A table of defect formation energy, maximum gap near the Fermi level and maximum shift of a host atom for point defects in crystals that contain nitrogen

We look at 15 point defects in crystals that contain nitrogen in this table. The columns hold the defect formation energy, maximum gap near the Fermi level and maximum shift of a host atom. Every value was calculated with VASP using r2SCAN.

\begin{tabular}{lrrrrr}
\hline
crystal & crystal structure & defect & defect formation energy (eV) & max. gap near the Fermi level (eV) & max. shift of a host atom (Å) \\
\hline
ScInN2 & P2/m & Sc-on-In antisite (site 2 of 2), cell of 24 atoms & -4.458 & 1.686 & 0.047 \\
Zr3N4 & I-43d & Li interstitial, cell of 29 atoms & 0.931 & 1.690 & 0.239 \\
Al2Ga3InN6 & P3m1 & Ar interstitial, cell of 37 atoms & 7.241 & 1.468 & 1.255 \\
BeSiN2 & I-42d & N interstitial, cell of 33 atoms & 6.022 & 1.720 & 0.832 \\
AlN & zinc blende & Li interstitial, cell of 33 atoms & 2.735 & 3.826 & 0.099 \\
Sn3N4 & Fd-3m & N vacancy, cell of 27 atoms & 1.942 & 0.479 & 0.140 \\
Ga5InN6 & P3m1 & Ga vacancy (site 2 of 5), cell of 35 atoms & 8.135 & 1.476 & 0.326 \\
Sc3AlGaN5 & I4mm & Ga vacancy, cell of 49 atoms & 4.116 & 0.745 & 0.266 \\
YScInN3 & Imm2 & H interstitial, cell of 31 atoms & 1.643 & 1.724 & 0.279 \\
Sc3InN4 & Pmmm & N vacancy (site 1 of 3), cell of 31 atoms & 4.503 & 0.376 & 0.089 \\
InN & wurtzite & In interstitial, cell of 37 atoms & 6.266 & 0.548 & 1.048 \\
Si5GeN8 & Pm & Li interstitial, cell of 29 atoms & 2.263 & 4.497 & 0.256 \\
Al6As3PN2 & P31m & P-on-N antisite, cell of 36 atoms & 0.597 & 0.391 & 0.343 \\
YSc4Al2N7 & Cm & Y-on-Sc antisite (site 2 of 4), cell of 42 atoms & 0.791 & 0.769 & 0.497 \\
Sc5GaN6 & P-6m2 & N vacancy (site 4 of 4), cell of 35 atoms & 2.827 & 0.725 & 0.122 \\
\hline
\end{tabular}

Now compare defect formation energy and maximum gap near the Fermi level. In this table there is no clear relation between them.